The table below lists 10 crystals that contain carbon. For each crystal it gives the formation energy, density and mean nearest-neighbour distance. All values were calculated with r2SCAN in the unnamed code.

```
crystal,structure,formation energy (eV/atom),density (g/cm³),mean nearest-neighbour distance (Å)
GeSn2C,R3m,0.6453,6.05,2.326
Si6GeSnC4,P1,0.2568,4.12,2.004
Gd4BiSbC4,P4/mmm,0.2141,8.06,2.606
CoPd5C2,C2,0.2036,10.21,1.967
Si4GeC3,P3m1,0.0316,3.43,1.947
VMo7C4,P3m1,-0.1837,8.69,2.084
Sc2C,Fd-3m,-0.6384,3.19,2.288
Nb6C5N,C2/m,-0.7858,7.81,2.199
Ti2GaC,R-3m,-0.8569,5.42,2.286
Ti2NbAlC2,P3m1,-0.8621,5.12,2.248
```

Sorting the crystals by formation energy does not sort them by density. No clear link between the two appears here. Let us compare averages. The 3 crystals that contain germanium have a mean density of 4.53 g/cm³. The rest have a mean density of 6.93 g/cm³. The density is highest for CoPd5C2. Its value is 10.21 g/cm³. The density is lowest for Sc2C. Its value is 3.19 g/cm³.